**Defect formation energy, maximum shift of a host atom and outward shift of the neighbours in point defects in crystals that contain arsenic**

For 9 point defects in crystals that contain arsenic I computed the defect formation energy, maximum shift of a host atom and outward shift of the neighbours using PBEsol as implemented in VASP. The values are collected below.

| crystal | crystal structure | defect | defect formation energy (eV) | max. shift of a host atom (Å) | mean outward shift of neighbours (Å) |
|---|---|---|---|---|---|
| K4ZnAsP | R3m | Zn vacancy, cell of 27 atoms | 1.6 | 1.8 | -1.0 |
| AlBSbAs | Pmm2 | As vacancy, cell of 31 atoms | 0.6 | 2.2 | -0.6 |
| ScAsO4 | I4_1/amd | As vacancy, cell of 35 atoms | 7.8 | 1.7 | -0.5 |
| GaInAsN | P3m1 | N-on-As antisite (next to 3 Ga and 1 In), cell of 36 atoms | -0.3 | 0.7 | -0.4 |
| In4AsPN2 | I-42m | As vacancy, cell of 31 atoms | 1.2 | 0.2 | -0.2 |
| In2SbAs | R3m | As-on-Sb antisite, cell of 28 atoms | -0.3 | 0.1 | -0.1 |
| AlGa2As2P | Pm | P-on-Al antisite (next to 1 As and 3 P), cell of 24 atoms | 2.6 | 0.1 | 0.0 |
| In3Sb2As | P3m1 | Sb-on-In antisite (next to 4 Sb), cell of 24 atoms | 1.4 | 0.2 | 0.1 |
| In2AsP | I-42d | In-on-As antisite, cell of 32 atoms | 2.0 | 0.1 | 0.1 |

There is no clear tendency linking the defect formation energy to the outward shift of the neighbours among these crystals. For the 5 entries that contain indium, the mean defect formation energy comes to 0.8 eV, compared with 3.1 eV for all others.

For the defect energies I assume neutral defects and atoms exchanged with the pure elements.